The table lists the elastic constant C12, estimated Vickers hardness, Debye temperature and volume per atom of 11 crystals of space group P-4m2, calculated with SevenNet-0 in SevenNet 0.13.0.

| crystal | C12 (GPa) | estimated Vickers hardness (GPa) | elastic Debye temperature (K) | volume per atom (Å³) |
|---|---|---|---|---|
| Si7Ge | 50 | 7 | 492.1 | 20.763 |
| Si7Sn | 44 | 6 | 423.3 | 21.744 |
| Al2AsP | 43 | 5 | 410.6 | 22.110 |
| SiGe3 | 41 | 4 | 270.2 | 22.684 |
| GaInP2 | 41 | 4 | 295.2 | 23.490 |
| Ga2SbP | 34 | 3 | 229.1 | 24.755 |
| Al2SbP | 41 | 4 | 305.2 | 24.769 |
| Al2Ga4Sb3P3 | 35 | 3 | 249.0 | 24.845 |
| AlInAs2 | 30 | 3 | 251.4 | 26.453 |
| Al2SbAs | 33 | 3 | 264.2 | 26.549 |
| In2SbP | 30 | 2 | 168.6 | 31.322 |

The elastic constant C12 and the estimated Vickers hardness tend to rise together: a higher elastic constant C12 usually goes with a higher estimated Vickers hardness. Of the crystals, 3 contain silicon. Their mean elastic constant C12 is 45 GPa, compared with 36 GPa for the remainder. In Al2SbP 41 GPa, Ga2SbP 34 GPa, In2SbP 30 GPa, only one element changes, down its group, and the elastic constant C12 drops with every step.